The following table gives calculated values for the density and mean nearest-neighbour distance of 20 crystals that contain rubidium. The calculations were carried out in SevenNet with SevenNet-l3i5.

| crystal | structure | density (g/cm³) | mean nearest-neighbour distance (Å) |
|---|---|---|---|
| CsRb | P4/mmm | 1.8 | 5.109 |
| RbNa3O12 | I-42m | 2.5 | 1.688 |
| RbO3 | I4/mcm | 2.8 | 1.790 |
| RbNaSe | half-Heusler | 2.8 | 3.287 |
| Rb3Na2Br5 | I4/mmm | 3.1 | 3.199 |
| Rb2Te | antifluorite | 3.1 | 3.726 |
| Rb3SbBr6 | Fm-3m | 3.2 | 3.154 |
| RbK2Ti3P3Br6 | P-62m | 3.3 | 2.670 |
| Rb3TiF7 | P4/mbm | 3.5 | 2.267 |
| Rb3Sb | Fm-3m | 3.5 | 3.869 |
| CsRb2ScF6 | I4/m | 3.6 | 2.301 |
| CsRbGeF6 | F-43m | 3.7 | 2.141 |
| Cs4RbF5 | C2/m | 4.3 | 2.976 |
| RbKZn2F6 | P4/mmm | 4.3 | 2.243 |
| RbIO3 | R3m | 4.4 | 2.092 |
| Rb2HfI6 | Fm-3m | 4.5 | 3.155 |
| RbLuMg4Sb4 | P2/m | 4.7 | 2.945 |
| RbNiI3 | P6_3/mmc | 4.7 | 3.011 |
| RbNiF3 | cubic perovskite | 4.7 | 2.239 |
| RbCd4P3 | R-3m | 5.0 | 2.735 |

Knowing the mean nearest-neighbour distance of a crystal in this table does not allow a reliable guess at its density. The density ranges from 1.8 g/cm³ for CsRb to 5.0 g/cm³ for RbCd4P3.